Volume per atom and density of crystals of space group Cmmm that contain nitrogen

For 13 crystals of space group Cmmm that contain nitrogen, the volume per atom and density were calculated with PBE. The calculations were done in VASP 6.6.1. The table shows the results.

\begin{tabular}{lrr}
\hline
crystal & volume per atom (Å³) & density (g/cm³) \\
\hline
Al3BN2 & 11.06 & 3.0 \\
NbAl2N3 & 11.37 & 4.6 \\
Ta2AlN2 & 15.49 & 8.9 \\
ZrZnN & 14.41 & 6.6 \\
Mn3AlN & 18.98 & 3.6 \\
HfN & 16.19 & 9.9 \\
MgTi2N & 15.08 & 3.7 \\
Hf3AlN4 & 10.97 & 11.7 \\
AlIn2N3 & 23.36 & 3.5 \\
TaN & 11.73 & 13.8 \\
ZrAl3B3N & 17.66 & 2.6 \\
Li3ZrN2 & 9.28 & 4.2 \\
BeB2N & 7.46 & 2.5 \\
\hline
\end{tabular}

In this table, the density and the volume per atom are not clearly related. To find the density, we divide the mean atomic mass by the volume per atom. The mass is given in u and the volume in Å³. Multiplying by 1.6605 converts the result to g/cm³. The volume per atom ranges from 7.46 Å³ for BeB2N to 23.36 Å³ for AlIn2N3.